Below are the maximum atomic spin moment, density of states near the Fermi level and work function of 6 films that contain cobalt. They come from PW91 calculations in SIESTA. The structures come from an earlier relaxation with PBE.

\begin{tabular}{lrrrrr}
\hline
crystal & crystal structure & film & max. spin moment of an atom (μB) & DOS within 0.2 eV of the Fermi level (states/eV per atom) & work function (eV) \\
\hline
CoRu(001) & P2/m & 6.4 Å & 1.435 & 1.58 & 4.782 \\
Co3Ag(100) & I4/mmm & 5.5 Å & 1.910 & 1.52 & 4.293 \\
Al4Co(10-11) & R-3m & 4.9 Å & 0.902 & 0.52 & 4.002 \\
FeCoNi(11-20) & P3m1 & 6.3 Å & 3.074 & 1.20 & 3.986 \\
Fe2Co3(001) & I4/mmm & 21.3 Å & 2.790 & 0.66 & 3.744 \\
HfCo(110) & CsCl type & 8.9 Å & 0.532 & 0.70 & 3.625 \\
\hline
\end{tabular}

The largest maximum atomic spin moment in the table belongs to FeCoNi(11-20) (3.074 μB). The smallest maximum atomic spin moment belongs to HfCo(110) (0.532 μB). Here, knowing the maximum atomic spin moment says little about the density of states near the Fermi level.